Point defects in crystals that contain zinc compared by distance to the site's neighbours and change in volume per atom

Here are 14 point defects in crystals that contain zinc with their distance to the site's neighbours and change in volume per atom. Every value comes from a SevenNet-l3i5 calculation in SevenNet 0.13.0.

```
crystal     crystal structure                                                                 defect  mean distance to neighbours (Å)  change in volume (%)
MgZn4CdO6                Pmm2                                             Ga-doped, cell of 24 atoms                           1.9005                  0.16
MgZnO2                     Cm  Cu-doped, −1.5% biaxial strain in the (10-10) plane, cell of 36 atoms                           2.0109                  0.08
MgZn5O6                    Cm                                             Cu-doped, cell of 24 atoms                           2.0191                 −0.26
ZnCdSn2O6                  R3                                             Sb-doped, cell of 40 atoms                           2.0458                  0.54
ZnCdO2                   P3m1                                             Sn-doped, cell of 48 atoms                           2.0720                  0.35
InGaZnO4                  R3m                                             Co-doped, cell of 28 atoms                           2.1113                 −2.07
MgZn2In2O6                R3m                                                                16.7% N                           2.1119                 −0.47
ZnIn4CdO8               F-43m                                                                12.5% N                           2.1924                  0.77
ZnCuO2                   P3m1                                                               11.1% Bi                           2.2438                  2.74
MgZn2CdO4                Amm2                                                                 25% Ag                           2.2611                 −0.14
Mg2Zn3CdS6               P3m1                                             Cu-doped, cell of 36 atoms                           2.3289                 −1.27
Na6ZnSe4               P6_3mc                                              P-doped, cell of 44 atoms                           2.3512                  0.10
ZnCdSe2                   R3m                                             In-doped, cell of 28 atoms                           2.6348                  0.02
Zn                        hcp                                                               2.78% Cd                           2.8944                  1.68
```

Plot distance to the site's neighbours against change in volume per atom for this set and you get a scatter without an obvious trend. The distance to the site's neighbours spans from Ga-doped MgZn4CdO6, at 1.9005 Å, to Zn with 2.78% Cd, at 2.8944 Å.